The table below lists the maximum gap near the Fermi level, substitution energy and change in volume per atom of 14 point defects in crystals that contain silicon, all calculated with r2SCAN+D3(BJ)-ATM in the unnamed code.

```
crystal     crystal structure                      defect  max. gap near the Fermi level (eV)  substitution energy (eV)  change in volume (%)
ZnCu2SiTe4              I-42m   S-doped, cell of 32 atoms                                 0.5                     -0.64                -2.293
ZnCu2SiS4              Pmn2_1  Ga-doped, cell of 32 atoms                                 1.9                      0.19                 1.023
ZnCu2SiSe4             Pmn2_1  Cd-doped, cell of 32 atoms                                 0.9                      0.19                 1.507
MgCu2SiS4              Pmn2_1   B-doped, cell of 32 atoms                                 2.5                      1.36                -2.281
MgSiP2                  I-42d  In-doped, cell of 40 atoms                                 1.6                      1.89                 0.026
SiC                    P6_3mc  Ga-doped, cell of 32 atoms                                 2.3                      2.61                 1.214
In2Si2O7                Fd-3m  Ge-doped, cell of 44 atoms                                 2.6                      3.11                 1.248
SrSiO3       cubic perovskite  Na-doped, cell of 40 atoms                                 4.0                      4.44                -1.109
Si3GeO8                  Cmmm   N-doped, cell of 48 atoms                                 3.3                      4.66                 0.452
Si2N2O                 Cmc2_1  Se-doped, cell of 60 atoms                                 5.2                      4.87                 1.213
MgSiO3                   Cmcm  In-doped, cell of 60 atoms                                 5.5                      6.74                 3.540
Si3N4                    P31c  Te-doped, cell of 28 atoms                                 2.5                      8.56                 4.999
ZrSiO4               I4_1/amd  Bi-doped, cell of 48 atoms                                 2.6                      9.61                 3.718
SiO2                 P4_2/mnm  Se-doped, cell of 24 atoms                                 3.3                      9.73                 5.948
```

If you sort the table by substitution energy, you will find that a higher substitution energy generally means a larger change in volume per atom. Na-doped SrSiO3 and Cd-doped ZnCu2SiSe4 are an example that does not fit. Although the substitution energy of Na-doped SrSiO3 is higher (4.44 eV, versus 0.19 eV for Cd-doped ZnCu2SiSe4), its change in volume per atom is smaller (-1.109 %, versus 1.507 %). Two conventions apply to the defects: they are neutral, and their energies are for atoms exchanged with the pure elements.